## Calculation record: volume per atom, density and band gap of crystals that contain strontium

Listed below are 6 crystals that contain strontium with their volume per atom, density and band gap, calculated in Quantum ESPRESSO 7.5 at the PBEsol level.

| crystal | volume per atom (Å³) | density (g/cm³) | band gap (eV) |
|---|---|---|---|
| SrCa4 (I4/m) | 42.3 | 1.95 | 0.000 |
| SrZn2Sb2 (P-3m1) | 26.3 | 5.84 | 0.000 |
| Sr2CaS3 (P-3m1) | 25.1 | 3.43 | 2.224 |
| Sr2ZrPbO6 (I4/m) | 14.1 | 6.70 | 2.393 |
| Sr2TaInO6 (Fm-3m) | 13.5 | 6.96 | 4.296 |
| BaSr2Nb3O9 (P-3m1) | 13.2 | 6.18 | 0.000 |

As a tendency, the crystals with the larger band gaps also have the higher densities. The tendency does not hold for Sr2CaS3 compared with BaSr2Nb3O9. Although the band gap of Sr2CaS3 is larger, at 2.224 eV against 0.000 eV, its density of 3.43 g/cm³ is lower than the 6.18 g/cm³ of BaSr2Nb3O9. For the 3 crystals that contain oxygen, the mean band gap is 2.230 eV. The remaining entries average 0.741 eV.